### Calculated minimum direct gaps of crystals that contain oxygen

For 9 crystals that contain oxygen, the minimum direct gaps were calculated with PBEsol using FLEUR MaX-R8.1, and the results are collected below. The structures had been relaxed with r2SCAN before these calculations. Mean atomic masses follow directly from the formulas and are not calculation results.

```
crystal           structure  minimum direct gap (eV)  mean atomic mass (u)
HfO2                 Pca2_1                     4.57                 70.16
ScGaO3                 Pnma                     4.33                 32.54
ZrHfO4                   Pc                     3.82                 55.62
Sr2ZrHfO6            P4/mmm                     3.65                 54.09
HfSi2GeO8               P-1                     2.78                 36.27
TiSiO4                I-4m2                     2.41                 23.32
HfGe3O8                C2/m                     2.03                 43.70
BaSrPt2O6             P-6m2                     1.91                 71.11
BaTiO3     cubic perovskite                     1.87                 46.64
```

Compared across the table, mean atomic mass and minimum direct gap follow no evident pattern. HfO2 has the largest minimum direct gap (4.57 eV) and BaTiO3 the smallest minimum direct gap (1.87 eV).